Values of volume per atom and density across crystals of space group P4/mmm that contain molybdenum

For this entry we calculated the volume per atom and density of 11 crystals of space group P4/mmm that contain molybdenum, using PBEsol as implemented in Quantum ESPRESSO. We list the mean atomic mass for reference only, since it comes from the formula and not from the calculations.

```json
[
  {"crystal": "VMoN2", "mean atomic mass (u)": 43.7, "volume per atom (Å³)": 9.263, "density (g/cm³)": 7.84},
  {"crystal": "CuMo", "mean atomic mass (u)": 79.7, "volume per atom (Å³)": 13.304, "density (g/cm³)": 9.95},
  {"crystal": "WMo5", "mean atomic mass (u)": 110.6, "volume per atom (Å³)": 15.352, "density (g/cm³)": 11.96},
  {"crystal": "Sr2TiMoO6", "mean atomic mass (u)": 41.5, "volume per atom (Å³)": 12.022, "density (g/cm³)": 5.73},
  {"crystal": "TaMoN2", "mean atomic mass (u)": 76.2, "volume per atom (Å³)": 10.182, "density (g/cm³)": 12.43},
  {"crystal": "NbMoN2", "mean atomic mass (u)": 54.2, "volume per atom (Å³)": 10.170, "density (g/cm³)": 8.85},
  {"crystal": "Ti2AlMo", "mean atomic mass (u)": 54.7, "volume per atom (Å³)": 15.650, "density (g/cm³)": 5.80},
  {"crystal": "ZrTi2MoN4", "mean atomic mass (u)": 42.4, "volume per atom (Å³)": 10.158, "density (g/cm³)": 6.93},
  {"crystal": "TiAlMo2", "mean atomic mass (u)": 66.7, "volume per atom (Å³)": 15.371, "density (g/cm³)": 7.20},
  {"crystal": "TiRu6Mo", "mean atomic mass (u)": 93.8, "volume per atom (Å³)": 13.795, "density (g/cm³)": 11.29},
  {"crystal": "Ti2NbMoN4", "mean atomic mass (u)": 42.6, "volume per atom (Å³)": 9.763, "density (g/cm³)": 7.24}
]
```

The highest density belongs to TaMoN2, with 12.43 g/cm³, and the lowest density to Sr2TiMoO6, with 5.73 g/cm³. There is a rough trend in the table: a higher mean atomic mass mostly comes with a higher density. An exception to watch for is Ti2AlMo. Its mean atomic mass of 54.7 u is above the 42.6 u of Ti2NbMoN4, and still its density (5.80 g/cm³) is lower than that of Ti2NbMoN4 (7.24 g/cm³). The lower density of Ti2AlMo compared with Ti2NbMoN4, despite its heavier atoms, comes from the room they take up: 15.650 Å³ per atom against 9.763 Å³. Density is the mean atomic mass divided by the volume per atom, so nothing else is needed to explain it. Averaged over the 6 crystals that contain titanium, the density is 7.37 g/cm³, compared with 10.21 g/cm³ for the remaining ones.